Computed surface energy, band gap and work function of selected films that contain lead

Here we collect calculated surface energy, band gap and work function for 8 films that contain lead. The calculations used PBEsol and were run in GPAW 26.7.0.

| crystal | crystal structure | film | surface energy (J/m²) | band gap (eV) | work function (eV) |
|---|---|---|---|---|---|
| PdPb4(110) | Ccce | 5.9 Å | 0.36 | 0.0 | 4.0 |
| Ge2Sn3Pb(010) | Imm2 | 13.4 Å | 0.72 | 0.0 | 4.4 |
| GeSnPb3C3(11-20) | P3m1 | 5.9 Å | 0.25 | 0.0 | 4.2 |
| SnPb(100) | Pmma | 11.8 Å | 0.55 | 0.0 | 4.1 |
| GePb2C(11-20) | R3m | 6.1 Å | -0.12 | 0.0 | 3.4 |
| PbSe(110) | rock salt | 10.8 Å | 0.51 | 0.0 | 4.4 |
| Si4Ge6SnPb(010) | Cm | 18.3 Å | 1.09 | 0.0 | 4.7 |
| SnPb2Se3(11-20) | P-3m1 | 6.4 Å | 0.56 | 0.0 | 4.1 |

Crystals with a larger work function mostly have a higher surface energy as well, though this is a tendency and not a strict rule. Compare PbSe(110) with SnPb2Se3(11-20). Although PbSe(110) has the larger work function (4.4 eV versus 4.1 eV), its surface energy of 0.51 J/m² is lower than the 0.56 J/m² of SnPb2Se3(11-20). The surface energy ranges from -0.12 J/m² for GePb2C(11-20) to 1.09 J/m² for Si4Ge6SnPb(010). The 5 crystals that contain tin have a mean surface energy of 0.63 J/m², compared with 0.25 J/m² for the others.